For 16 crystals that contain nitrogen, the mean nearest-neighbour distance and density given below were calculated with PBEsol, using CP2K. Unlike the other columns, the mean atomic mass is obtained directly from the formula and not from the calculations.

| crystal | structure | mean nearest-neighbour distance (Å) | mean atomic mass (u) | density (g/cm³) |
|---|---|---|---|---|
| Al2GaInN4 | P-42m | 1.9550 | 37 | 5.1 |
| ZrHf3Nb2N6 | P3m1 | 2.2210 | 75 | 11.1 |
| Ga2AsN | P-4m2 | 2.1475 | 57 | 5.7 |
| ZrHf3N4 | Pm-3m | 2.2562 | 85 | 12.3 |
| Y3Sc2InN6 | Cm | 2.2952 | 46 | 5.8 |
| Ta2NbN3 | P3 | 2.0755 | 83 | 12.3 |
| Zr3HfN4 | Cmmm | 2.2492 | 64 | 9.0 |
| ZrTaNb2N4 | R-3m | 2.1896 | 64 | 9.9 |
| ScAlN2 | Pmm2 | 2.0951 | 25 | 4.2 |
| Ni3N | P6_322 | 1.8660 | 48 | 8.2 |
| TaRuN | P4/nmm | 2.1157 | 99 | 14.0 |
| SiGeN2O | Cc | 1.7070 | 29 | 3.7 |
| KLiTiN2 | P-4m2 | 2.1313 | 24 | 2.7 |
| HfGe2N4 | Pm | 1.8839 | 54 | 6.5 |
| TaNO | C2/m | 1.9363 | 70 | 8.8 |
| TaCrN | P4/nmm | 2.0740 | 82 | 12.7 |

Where the mean atomic mass is higher, the density is mostly higher too. Although Ga2AsN has a higher mean atomic mass than Ni3N (57 u and 48 u), its density of 5.7 g/cm³ is lower than the 8.2 g/cm³ of Ni3N. Ni3N has the lighter atoms, yet Ga2AsN is less dense. The reason is the larger volume per atom of Ga2AsN, 16.733 Å³ as against 9.567 Å³.